RPBE calculations in VASP 6.6.1 supplied the density, formation energy and volume per atom of the 7 crystals that contain titanium in the following table. The mean atomic mass is not a calculated result. It follows directly from the chemical formula.

```
crystal    structure  density (g/cm³)  mean atomic mass (u)  formation energy (eV/atom)  volume per atom (Å³)
Ti4C3N         Pm-3m             4.91                  30.2                      -1.064                 10.21
HfTi2W3N6       P3m1            11.98                  75.8                      -0.640                 10.50
TiMoN           P3m1             6.98                  52.6                      -0.728                 12.51
Ti2CoPt       P4/mmm             9.75                  87.4                      -0.563                 14.90
Ti2AuPt       P4/mmm            12.18                 121.9                      -0.608                 16.62
TiSiO4         P-3m1             1.85                  23.3                      -2.747                 20.92
Ti2SnO6         C222             2.63                  34.5                      -2.377                 21.75
```

The mean atomic mass and the formation energy broadly go together: crystals whose mean atomic mass is higher mostly have a higher formation energy. A departure from this is found for Ti2AuPt and Ti2CoPt. Although the mean atomic mass of Ti2AuPt is higher (121.9 u versus 87.4 u), its formation energy is lower (-0.608 eV/atom versus -0.563 eV/atom).